Calculated volume per atom, density of states near the Fermi level and density for crystals of three elements

For 12 crystals of three elements I calculated the volume per atom, density of states near the Fermi level and density with rVV10, using the unnamed plane-wave code, and collected the results below. Mean atomic mass is listed for reference. It follows from the formula.

```
crystal    structure  volume per atom (Å³)  mean atomic mass (u)  DOS within 0.2 eV of the Fermi level (states/eV per atom)  density (g/cm³)
AlBP2          P-3m1                 14.28                  24.9                                                       0.30             2.90
B2AsN           C2/m                 11.30                  27.6                                                       0.15             4.06
FeClO           Pmmn                 16.06                  35.8                                                       0.97             3.70
CrGa2S4        P-3m1                 20.81                  45.7                                                       0.57             3.64
VMoS4           C2/m                 18.00                  45.9                                                       0.57             4.23
Si2GeSn         P3m1                 24.93                  61.9                                                       0.25             4.12
HfTiSe4         C2/m                 24.18                  90.4                                                       0.21             6.21
CdSnSe2        P-6m2                 34.60                  97.3                                                       0.35             4.67
In2Ge2Te5      P-3m1                 30.80                 112.5                                                       0.28             6.07
HfWSe4          P3m1                 23.73                 113.0                                                       0.32             7.91
TaPtSe4         P2/m                 23.48                 115.3                                                       0.57             8.15
NbSnTe4         P3m1                 31.22                 120.3                                                       0.87             6.40
```

Within this table, knowing the density of states near the Fermi level doesn't help much in guessing the mean atomic mass. The density of states near the Fermi level runs from 0.15 states/eV per atom for B2AsN up to 0.97 states/eV per atom for FeClO.